## Worked example: density and mean nearest-neighbour distance of crystals that contain phosphorus

The table below lists the density and mean nearest-neighbour distance of 12 crystals that contain phosphorus, all calculated with r2SCAN+rVV10 in VASP.

\begin{tabular}{lrr}
\hline
crystal & density (g/cm³) & mean nearest-neighbour distance (Å) \\
\hline
AlGaPN (P3m1) & 3.8 & 2.030 \\
InB2PN2 (I-4m2) & 5.0 & 1.828 \\
BP (R3m) & 2.1 & 1.847 \\
GaBPN (Pmm2) & 3.2 & 1.776 \\
In2SbP (P-4m2) & 5.3 & 2.645 \\
BP (Fmm2) & 2.1 & 1.846 \\
LiYPCl (R3m) & 3.1 & 2.669 \\
Li2SbPO6 (R-3) & 5.0 & 1.773 \\
TiPBr (P-6m2) & 3.8 & 2.503 \\
Al2In2SbP3 (Pm) & 4.2 & 2.472 \\
Ga4Sb3P (P-43m) & 5.4 & 2.500 \\
CaMn2AsP (P3m1) & 4.2 & 2.557 \\
\hline
\end{tabular}

We looked for a link between the density and the mean nearest-neighbour distance in this table and found none that is clear. The mean nearest-neighbour distance ranges from 1.773 Å for Li2SbPO6 to 2.669 Å for LiYPCl. Keep in mind that these calculations say nothing about whether every one of these crystals can actually be made. Some are known only from calculations.